# Computed maximum gap near the Fermi level, change in volume per atom and distance to the site's neighbours in gallium-doped crystals

The table below lists the maximum gap near the Fermi level, change in volume per atom and distance to the site's neighbours of 9 gallium-doped crystals. I calculated all values with PBE in Quantum ESPRESSO.

```
crystal   crystal structure                      defect  max. gap near the Fermi level (eV)  change in volume (%)  mean distance to neighbours (Å)
Si3GeO8                Cmmm  Ga-doped, cell of 24 atoms                                3.48                   3.9                           1.9403
Mg3Zn2O5               C2/m  Ga-doped, cell of 30 atoms                                2.33                   1.7                           2.1152
MgZn5O6                  Cm  Ga-doped, cell of 24 atoms                                0.93                   1.1                           1.9185
Zn2CdO3                P3m1  Ga-doped, cell of 24 atoms                                0.20                  -2.2                           1.8972
Zn3CdS4               P-43m  Ga-doped, cell of 32 atoms                                1.46                   1.6                           2.4287
In2CdO4              spinel  Ga-doped, cell of 28 atoms                                0.72                  -1.6                           1.9699
ZnO             zinc blende  Ga-doped, cell of 32 atoms                                0.58                   0.6                           1.9039
MgZn4O5                  Cm  Ga-doped, cell of 30 atoms                                1.06                   0.8                           1.9075
In2O3                  R-3c  Ga-doped, cell of 30 atoms                                1.00                  -2.1                           2.0780
```

A larger change in volume per atom tends to come with a larger maximum gap near the Fermi level here, although the pattern is not strict. Compare Ga-doped ZnO with Ga-doped In2O3: with change in volume per atom values of 0.6 % and -2.1 %, the change in volume per atom of Ga-doped ZnO is larger. Its maximum gap near the Fermi level, however, is smaller, at 0.58 eV against 1.00 eV. No crystal in the table has a maximum gap near the Fermi level above that of Ga-doped Si3GeO8 (3.48 eV) or below that of Ga-doped Zn2CdO3 (0.20 eV).